For 11 films with (100) faces, the surface energy and mean nearest-neighbour distance were calculated with PBE, using VASP 6.6.1. The values are given in the table below.

```
crystal         crystal structure    film  surface energy (J/m²)  mean nearest-neighbour distance (Å)
TiNi(100)                    Cmcm   5.6 Å                   2.06                                2.469
ZrO2(100)                P4_2/mnm   7.4 Å                   1.08                                2.027
TiSi(100)                    Cmmm   9.1 Å                   1.58                                2.631
HfO2(100)                P4_2/nmc  21.6 Å                   0.90                                2.044
Mg5ZnO6(100)                 C2/m  19.2 Å                   0.87                                2.120
HfCo2Si2(100)              I4/mmm   7.5 Å                   2.57                                2.338
TiNiSi2(100)               Pmn2_1   7.6 Å                   1.35                                2.403
Co2MoB4(100)                 Immm   7.6 Å                   3.02                                1.919
Na2Ag2TeO(100)               Cmm2  16.3 Å                   0.20                                2.208
PdPt(100)                    C2/m  13.7 Å                   1.47                                2.767
KNaSe(100)                   Pnma   8.1 Å                   0.40                                2.979
```

The values of the mean nearest-neighbour distance and of the surface energy show no evident relation to each other in this table. The mean surface energy is 0.76 J/m² among the 4 crystals that contain oxygen and 1.78 J/m² among those that do not.